Young's modulus, volume per atom, bulk modulus and maximum zone-centre phonon frequency without LO shift in a set of crystals of space group I-4m2 that contain carbon

For 7 crystals of space group I-4m2 that contain carbon, I calculated Young's modulus, volume per atom, bulk modulus and maximum zone-centre phonon frequency without LO shift with PBE in the unnamed code, and the table collects them.

```
crystal   Young's modulus (GPa)  volume per atom (Å³)  bulk modulus (GPa)  max. phonon at Γ, no LO shift (cm⁻¹)
GePb3C2                    49.8                23.739                  55                                 447.3
GeSn3C2                   113.6                20.334                  83                                 518.1
Si9C                      162.7                18.171                  99                                 555.2
Ti2Mo2CN                  232.9                12.758                 191                                 733.9
WMoC                      446.2                12.450                 296                                 742.5
TiSi2C3                   223.7                11.412                 191                                 809.0
Si4SnC5                   363.1                11.535                 192                                 862.4
```

There is a tendency for Young's modulus and bulk modulus to rise together: where the Young's modulus is higher, the bulk modulus is usually higher too. Of all entries, WMoC shows the highest bulk modulus, 296 GPa, and GePb3C2 the lowest, 55 GPa.